**Crystals that contain aluminium: calculated band gap and effective electron mass**

For 7 crystals that contain aluminium, the band gap and effective electron mass were computed with r2SCAN. The program used was VASP 6.6.1. The table summarises the results.

| crystal | band gap (eV) | electron mass (mₑ) |
|---|---|---|
| Al2Cu2TeSeS2 (P1) | 1.668 | 0.23 |
| AlIn5P6 (Pmm2) | 1.364 | 0.11 |
| Al6As5P (Pm) | 1.695 | 0.31 |
| ScAlO3 (C2/c) | 4.516 | 2.44 |
| ScAlIn2N4 (Cmmm) | 1.538 | 0.18 |
| YAlGa2N4 (I-4) | 2.465 | 0.26 |
| Al5BN6 (R3) | 5.128 | 0.35 |

In most cases, a crystal whose band gap is larger also has an effective electron mass that is larger. The tendency does not hold for every pair. Compare YAlGa2N4 and Al6As5P: YAlGa2N4 has the larger band gap (2.465 eV against 1.695 eV), while its effective electron mass is smaller (0.26 mₑ against 0.31 mₑ). Of the crystals in the table, ScAlO3 has the largest effective electron mass, 2.44 mₑ, and AlIn5P6 has the smallest, 0.11 mₑ.